**Effective hole mass and band gap for crystals that contain zirconium**

I calculated the effective hole mass and band gap of 7 crystals that contain zirconium with PBEsol, using CP2K, and put the results in the table below. The structures were relaxed beforehand with r2SCAN, not with the method used for these values. The mean atomic mass isn't a calculated result. It follows directly from the formula.

| crystal | structure | mean atomic mass (u) | hole mass (mₑ) | band gap (eV) |
|---|---|---|---|---|
| ZrSi2GeO8 | Cm | 29.00 | 2.69 | 3.6 |
| ZrHf2TiO8 | Cmmm | 52.01 | 1.96 | 2.5 |
| ZrHf2GeO8 | C2/m | 54.07 | 1.96 | 2.3 |
| ZrHf2GeO8 | Cmmm | 54.07 | 1.93 | 2.3 |
| ZrHfTi2O8 | Pm | 41.12 | 1.85 | 3.1 |
| BaZrAl2O6 | R32 | 37.85 | 1.00 | 3.1 |
| ZrAl2PbO6 | I-42m | 44.84 | 0.71 | 1.8 |

Crystals with a higher mean atomic mass mostly have a smaller band gap, though not in every case. I'd point to ZrHf2GeO8 (C2/m) and ZrAl2PbO6 as one exception. The mean atomic mass is 54.07 u for ZrHf2GeO8 (C2/m) and 44.84 u for ZrAl2PbO6, while the band gap is 2.3 eV for ZrHf2GeO8 (C2/m) and 1.8 eV for ZrAl2PbO6, so the band gap of ZrHf2GeO8 (C2/m) is larger despite its higher mean atomic mass. The band gap ranges from 1.8 eV for ZrAl2PbO6 up to 3.6 eV for ZrSi2GeO8.